The Debye temperature, bulk modulus and maximum zone-centre phonon frequency without LO shift given below for 12 crystals of space group Cm were obtained from PBEsol calculations performed with VASP.

| crystal | elastic Debye temperature (K) | bulk modulus (GPa) | max. phonon at Γ, no LO shift (cm⁻¹) |
|---|---|---|---|
| Na2MgSnSe3S | 145.54 | 31.17 | 323 |
| Al2InSb2As | 265.11 | 54.49 | 337 |
| Al3GaSb3P | 305.62 | 59.11 | 403 |
| MgZn3Se4 | 255.95 | 59.48 | 310 |
| Al2InSbP2 | 338.43 | 67.72 | 432 |
| Al2InAsP2 | 378.37 | 75.25 | 435 |
| CaMg2CdO4 | 376.53 | 100.74 | 548 |
| TaNbAs4 | 423.36 | 142.90 | 290 |
| InAlN2 | 536.60 | 164.58 | 699 |
| ScAl2GaN4 | 651.92 | 178.80 | 706 |
| YSc2AlN4 | 741.70 | 183.95 | 643 |
| Sc3Al2InN6 | 791.43 | 216.37 | 701 |

Across the table, the Debye temperature is highest for Sc3Al2InN6 (791.43 K) and lowest for Na2MgSnSe3S (145.54 K). On the whole, the Debye temperature tends to be higher where the bulk modulus is higher. MgZn3Se4 and Al2InSb2As provide a counterexample. The bulk modulus of MgZn3Se4 is higher (59.48 GPa against 54.49 GPa), but the Debye temperature of MgZn3Se4 is lower (255.95 K against 265.11 K). A mean Debye temperature of 728.35 K is found for the 3 crystals that contain scandium, and a mean of 336.17 K for all others.